The numbers below are calculated, not measured: band gaps for 11 crystals of space group Fm-3m, obtained with mBJ in VASP. The crystal structures were relaxed beforehand with r2SCAN, not with the method used for these values. Unlike the other columns, the mean atomic mass is simply worked out from the formula.

| crystal | band gap (eV) | mean atomic mass (u) |
|---|---|---|
| Ca2ZrHfO6 | 4.6 | 44.6 |
| Ca2TiSnO6 | 4.2 | 34.3 |
| ZrSnPb2O6 | 3.7 | 72.0 |
| Ba2ScNbO6 | 3.6 | 50.9 |
| ZrHfPb2O6 | 3.6 | 78.0 |
| Sr2NiWO6 | 3.2 | 51.4 |
| CaSn2PbO6 | 3.0 | 58.1 |
| NaLaSn2O6 | 3.0 | 49.5 |
| SrCaTi2O6 | 2.9 | 31.9 |
| Li3As | 1.9 | 23.9 |
| K2AuSbCl6 | 0.8 | 61.0 |

Mean atomic mass and band gap don't seem to be connected in any obvious way here. The mean band gap is 4.0 eV for the 3 crystals that contain zirconium and 2.8 eV for all the others. The band gap ranges from 0.8 eV for K2AuSbCl6 up to 4.6 eV for Ca2ZrHfO6. A word of caution: this kind of calculation says nothing about whether each crystal can actually be made, and some are known only on paper.